The calculations cover 10 films that contain oxygen. They were run with r2SCAN in VASP. The table collects the resulting mean nearest-neighbour distance and maximum atomic spin moment.

| crystal | crystal structure | film | mean nearest-neighbour distance (Å) | max. spin moment of an atom (μB) |
|---|---|---|---|---|
| Pr2O3(0001) | P-3m1 | 5.9 Å | 2.3741 | 1.9 |
| Mo3Se2O4(111) | – | 8 Å, Se at the surface | 2.2100 | 1.7 |
| Sr2VO4(001) | I4/mmm | 6.3 Å | 2.1356 | 1.0 |
| Ta2CoO6(001) | P4_2/mnm | 18.0 Å | 1.9376 | 2.7 |
| TaFeO4(001) | P2_1/c | 7.6 Å | 1.9176 | 4.1 |
| TiSbO3(11-20) | R3m | 5.6 Å | 1.9090 | 0.3 |
| TiNbO4(100) | I-4m2 | 5.9 Å | 1.9022 | 0.5 |
| NbVO4(100) | P-42_1m | 7.0 Å | 1.8872 | 1.7 |
| CrO2(100) | P4_2/mnm | 11.0 Å | 1.8546 | 2.4 |
| VO2(100) | P4_2/mnm | 4.5 Å | 1.7967 | 1.1 |

Of all crystals in the table, TaFeO4(001) has the largest maximum atomic spin moment, at 4.1 μB. The smallest maximum atomic spin moment belongs to TiSbO3(11-20), at 0.3 μB. The mean nearest-neighbour distance does not follow the maximum atomic spin moment in any clear way. Neither rises nor falls with the other.